# Electron affinity, ionisation energy, minimum direct gap and surface energy computed for films with (110) faces that contain selenium

Calculations with PBEsol in VASP 6.6.1 were carried out for 7 films with (110) faces that contain selenium, and the resulting electron affinity, ionisation energy, minimum direct gap and surface energy are tabulated below.

| crystal | crystal structure | film | electron affinity (eV) | ionisation energy (eV) | minimum direct gap (eV) | surface energy (J/m²) |
|---|---|---|---|---|---|---|
| ScCuSe2(110) | I-42d | 4.0 Å | 3.75 | 5.51 | 1.8 | 0.261 |
| GeSe2(110) | I-42d | 14.3 Å | 4.73 | 6.08 | 1.4 | 0.511 |
| Rb2Se3(110) | Cmc2_1 | 6.2 Å | 2.62 | 3.96 | 1.3 | 0.176 |
| CdSe(110) | zinc blende | 10.7 Å | 4.44 | 5.66 | 1.2 | 0.343 |
| Pb2TeSe(110) | P4mm | 6.3 Å | 3.58 | 4.47 | 0.9 | 0.172 |
| Pb2SeS(110) | P2/m | 7.4 Å | 4.24 | 5.04 | 0.9 | 0.434 |
| GeSnTeSe(110) | P4mm | 5.9 Å | 3.43 | 4.22 | 0.9 | 0.183 |

The surface energy mostly increases along with the electron affinity. An exception is CdSe(110): its electron affinity is larger than that of Pb2SeS(110) (4.44 eV against 4.24 eV), yet its surface energy is lower (0.343 J/m² against 0.434 J/m²). The surface energy ranges from 0.172 J/m² for Pb2TeSe(110) to 0.511 J/m² for GeSe2(110).